# Crystals of space group P-3m1 that contain thallium with their calculated lattice parameter c and bulk modulus

Below are 7 crystals of space group P-3m1 that contain thallium with their lattice parameter c and bulk modulus. The values come from PET-OMat-S calculations run in UPET 0.3.1.

```
crystal,c (Å),bulk modulus (GPa)
MgTl2C2,7.27,54.1
La3ZnTl2,6.83,42.4
La3Zn2Tl,6.72,40.9
TlIr2Pb2,5.89,95.5
TlIr2Sn2,5.69,114.0
TlIr2Ge2,4.92,132.8
TlIr2Si2,4.89,121.5
```

The bulk modulus is highest for TlIr2Ge2, at 132.8 GPa, and lowest for La3Zn2Tl, at 40.9 GPa. In most pairs of crystals, the one with the higher bulk modulus has the smaller lattice parameter c. Compare MgTl2C2 with La3Zn2Tl. With 54.1 GPa against 40.9 GPa, MgTl2C2 has the higher bulk modulus. Its lattice parameter c, however, is larger, at 7.27 Å against 6.72 Å. Consider TlIr2Si2 121.5 GPa, TlIr2Ge2 132.8 GPa, TlIr2Sn2 114.0 GPa, TlIr2Pb2 95.5 GPa. Going down the group, the bulk modulus changes without a single direction. The 4 crystals that contain iridium have a mean bulk modulus of 116.0 GPa. For the others, the mean is 45.8 GPa.